## Lattice parameters a of crystals of space group P-6m2

The following table contains calculated lattice parameters a for 6 crystals of space group P-6m2. The calculations used PBEsol as implemented in the unnamed code. The column of mean atomic mass depends only on the formula of each crystal, not on the calculations.

| crystal | mean atomic mass (u) | a (Å) |
|---|---|---|
| GaSe | 74.35 | 3.747 |
| TaP | 105.96 | 3.282 |
| MoP | 63.46 | 3.206 |
| NbN | 53.46 | 2.935 |
| WC | 97.93 | 2.899 |
| WN | 98.92 | 2.843 |

The mean atomic mass does not vary in any consistent way with the lattice parameter a among these crystals. Although their lattice parameter a is almost equal, 2.935 Å for NbN and 2.899 Å for WC, the two differ clearly in mean atomic mass: 53.46 u against 97.93 u.